For 8 crystals of space group Fm-3m that contain gold, the lattice parameter a and formation energy were calculated with TPSS, using VASP. The results are collected in the following table.

```
crystal	a (Å)	formation energy (eV/atom)
Rb2AlAuF6	8.677	-2.579
CdAu3	6.617	-0.102
InAu3	6.657	-0.096
Au3Sn	6.741	-0.062
Au3Pb	6.851	0.036
Au3Si	6.497	0.159
Au3W	6.476	0.540
AuW3	6.399	0.564
```

The largest lattice parameter a in the table was that of Rb2AlAuF6, 8.677 Å, and the smallest was that of AuW3, 6.399 Å. As a tendency, the lattice parameter a decreased across the table as the formation energy increased. One exception was Au3Pb: its formation energy was higher than that of CdAu3 (0.036 eV/atom against -0.102 eV/atom), yet its lattice parameter a, 6.851 Å, was larger than the 6.617 Å of CdAu3.